The table lists the band gaps of 9 crystals of space group P-4m2, as calculated with LDA in Quantum ESPRESSO. All structures had been relaxed with PBEsol before the values were calculated. Unlike the other values, the mean atomic mass is obtained from the formula alone.

```
crystal  mean atomic mass (u)  band gap (eV)
Ga2PN                    46.1          0.000
HfNbSe4                  97.9          0.000
SiGe2Sn                  73.0          0.000
ZrTiSe4                  75.8          0.000
GaBP2                    35.6          0.206
HfGeO4                   52.5          1.072
CdZnS2                   60.5          1.231
HfSiO4                   45.1          2.222
Na2MgS2                  26.9          2.605
```

The band gap mostly decreases as the mean atomic mass increases. This does not hold for CdZnS2 and Ga2PN. The mean atomic mass of CdZnS2 is higher, 60.5 u against 46.1 u, while its band gap is larger, 1.231 eV against 0.000 eV.